Calculated c-axis Drude plasma energy, c-axis product of resistivity and mean free path and mean nearest-neighbour distance for crystals that contain silicon

We calculated the c-axis Drude plasma energy, c-axis product of resistivity and mean free path and mean nearest-neighbour distance of 18 crystals that contain silicon with PBEsol, using VASP. The results are shown in the table below.

```
crystal    structure  c-axis Drude plasma energy (eV)  c-axis product of resistivity and mean free path (×10⁻¹⁶ Ω m²)  mean nearest-neighbour distance (Å)
HfNi2Si2      I4/mmm                              6.6                                                             7.1                               2.3650
AuPdSiSb        P3m1                              6.0                                                            12.0                               2.6123
ZrPtRuSi2      I-4m2                              6.0                                                             9.2                               2.4710
TaWSi           P3m1                              5.4                                                             8.9                               2.5572
LaNi2Si2      I4/mmm                              5.3                                                             9.4                               2.4874
TiPtRuSi2      I-4m2                              5.3                                                             8.8                               2.4414
LaRuSi3         I4mm                              4.9                                                            12.4                               2.5045
Hf2Si         I4/mcm                              4.9                                                            11.0                               2.7046
LuNi2SiB2     I4/mmm                              4.8                                                            12.1                               2.1152
Ta2Si3Ge        P4mm                              4.7                                                            16.5                               2.6856
SrCd2Si2       P-3m1                              4.3                                                            16.1                               2.7474
NiRuSiGe        P4mm                              4.1                                                            17.2                               2.4794
WSiC2           P3m1                              4.0                                                            17.7                               1.9303
LaZnSi      P6_3/mmc                              2.9                                                            19.2                               2.6861
CaSi2      CdI2 type                              2.7                                                            46.6                               2.5891
Mo2Si3Ge        P4mm                              2.6                                                            43.8                               2.5955
NaCdSi        P4/nmm                              2.6                                                            42.9                               2.8430
TiWSi           P3m1                              2.4                                                            36.8                               2.5673
```

- In this table, a larger c-axis product of resistivity and mean free path mostly comes with a lower c-axis Drude plasma energy. We should read this as a tendency, since not every pair of crystals follows it.
- We can see an exception when we compare AuPdSiSb with TiPtRuSi2. AuPdSiSb has the larger c-axis product of resistivity and mean free path (12.0 ×10⁻¹⁶ Ω m² against 8.8 ×10⁻¹⁶ Ω m²), and yet its c-axis Drude plasma energy of 6.0 eV is higher than the 5.3 eV of TiPtRuSi2.
- A second exception appears when we compare CaSi2 with TiWSi. The c-axis product of resistivity and mean free path of CaSi2 is 46.6 ×10⁻¹⁶ Ω m², against 36.8 ×10⁻¹⁶ Ω m² for TiWSi, yet its c-axis Drude plasma energy of 2.7 eV is higher than the 2.4 eV of TiWSi.
- Among these crystals, the c-axis Drude plasma energy is highest for HfNi2Si2, where it reaches 6.6 eV. It is lowest for TiWSi, at 2.4 eV.